Crystals that contain nickel: net spin moment per atom and density of states near the Fermi level

In SIESTA, with PW91, the net spin moment per atom and density of states near the Fermi level were calculated for 12 crystals that contain nickel, and the table reports the results. From the formula alone follows the mean atomic mass, which is therefore not a calculated quantity.

| crystal | net moment per atom (μB) | DOS within 0.2 eV of the Fermi level (states/eV per atom) | mean atomic mass (u) |
|---|---|---|---|
| Fe2Ni (CdI2 type) | 2.0 | 1.0 | 56.8 |
| FeNi (CsCl type) | 1.8 | 1.6 | 57.3 |
| ZnCrFeNi (P4mm) | 1.7 | 0.9 | 58.0 |
| Fe2Ni (cubic Laves) | 1.7 | 0.8 | 56.8 |
| FeCoNiPt (Pmmm) | 1.4 | 0.7 | 92.1 |
| MnNiSb (half-Heusler) | 1.3 | 0.3 | 78.5 |
| FeNi3 (Cmmm) | 1.2 | 1.0 | 58.0 |
| Co2NiPt (P3m1) | 1.1 | 0.9 | 92.9 |
| MnCoNi5Pd (Pmm2) | 1.1 | 1.2 | 64.2 |
| Ni3Pd (Cmmm) | 0.6 | 1.7 | 70.6 |
| Ni3Pt (Cmmm) | 0.6 | 1.6 | 92.8 |
| NiPd (R-3m) | 0.5 | 1.6 | 82.6 |

In general, a larger net spin moment per atom goes with a lower mean atomic mass in this table. With a net spin moment per atom of 1.4 μB, FeCoNiPt exceeds MnCoNi5Pd (1.1 μB) in this respect, yet the mean atomic mass of FeCoNiPt, 92.1 u, is higher than that of MnCoNi5Pd, 64.2 u. Another exception is Co2NiPt compared with NiPd. Although the net spin moment per atom of Co2NiPt is larger (1.1 μB versus 0.5 μB), its mean atomic mass (92.9 u) is higher than that of NiPd (82.6 u). Of all entries, Fe2Ni (CdI2 type) shows the largest net spin moment per atom and NiPd the smallest, with 2.0 μB and 0.5 μB respectively. The 6 crystals that contain iron have a mean net spin moment per atom of 1.6 μB, the others one of 0.9 μB.